## Density, volume per atom, lattice parameter b and minimum direct gap across crystals of space group Pm that contain sulfur

This page lists the density, volume per atom, lattice parameter b and minimum direct gap of 14 crystals of space group Pm that contain sulfur. I calculated all values with PBE+D3(BJ) in VASP 6.6.1.

```
crystal        density (g/cm³)  volume per atom (Å³)  b (Å)  minimum direct gap (eV)
ZrHfSe3S                  6.29                  23.7   3.70                    0.495
Bi2Sb2Te2Se3S             6.85                  28.7   4.14                    0.556
GeSn3Se3S5                5.02                  22.7   3.68                    0.559
Zr4SeS7                   4.11                  22.5   3.65                    0.693
PtSnSeS3                  6.51                  20.8   3.68                    0.878
GaInS2                    4.36                  23.7   3.71                    1.047
W4Se7S                    9.34                  19.6   3.26                    1.091
WMo3Se5S3                 7.05                  18.9   3.23                    1.092
Mo4TeSe4S3                6.63                  19.3   3.25                    1.100
Mo4TeSeS6                 5.90                  18.4   3.20                    1.116
WMo3S8                    5.75                  17.5   3.18                    1.200
Al4Se3S                   3.29                  23.8   3.69                    1.217
Mo4SeS7                   5.41                  17.6   3.16                    1.318
MoSeS                     6.21                  18.4   3.22                    1.339
```

The largest minimum direct gap in the table belongs to MoSeS (1.339 eV), the smallest to ZrHfSe3S (0.495 eV). On the whole, lattice parameter b falls as minimum direct gap rises in this table, with some exceptions. Al4Se3S does not fit the trend. Compared with W4Se7S, its minimum direct gap is larger (1.217 eV against 1.091 eV), while its lattice parameter b is larger (3.69 Å against 3.26 Å). Of the entries, 6 contain molybdenum. Their mean minimum direct gap is 1.194 eV, while the other crystals come to 0.817 eV.